**Calculated distance to the site's neighbours, maximum gap near the Fermi level and change in volume per atom of point defects in crystals that contain tantalum**

Given: the distance to the site's neighbours, maximum gap near the Fermi level and change in volume per atom of 8 point defects in crystals that contain tantalum, as calculated with r2SCAN in the unnamed plane-wave code.

| crystal | crystal structure | defect | mean distance to neighbours (Å) | max. gap near the Fermi level (eV) | change in volume (%) |
|---|---|---|---|---|---|
| Sr2TaAlO6 | Fm-3m | 8.33% S | 2.389 | 3.2 | 8.97 |
| SrTa2O6 | P4/mmm | Hf-doped, cell of 36 atoms | 2.068 | 2.8 | 1.43 |
| CaTa4O11 | P6_322 | V-doped, cell of 32 atoms | 1.920 | 2.4 | -1.18 |
| Ta3N5 | Cmcm | Zr-doped, cell of 48 atoms | 2.172 | 1.7 | 0.79 |
| KTaO3 | cubic perovskite | 8.33% N | 2.031 | 1.6 | 1.20 |
| TaNO | P2_1/c | 12.5% P | 2.356 | 1.5 | 5.71 |
| Ta2O5 | Pmmn | 2.5% Si | 2.040 | 1.5 | 1.44 |
| TaNbO5 | Pm | N-doped, cell of 28 atoms | 1.988 | 1.3 | 0.13 |

As a tendency, the change in volume per atom is larger where the distance to the site's neighbours is larger. Compare Zr-doped Ta3N5 and Ta2O5 with 2.5% Si: Zr-doped Ta3N5 has the larger distance to the site's neighbours (2.172 Å, 2.040 Å), but the smaller change in volume per atom (0.79 %, 1.44 %). The largest change in volume per atom belongs to Sr2TaAlO6 with 8.33% S, at 8.97 %, and the smallest change in volume per atom to V-doped CaTa4O11, at -1.18 %.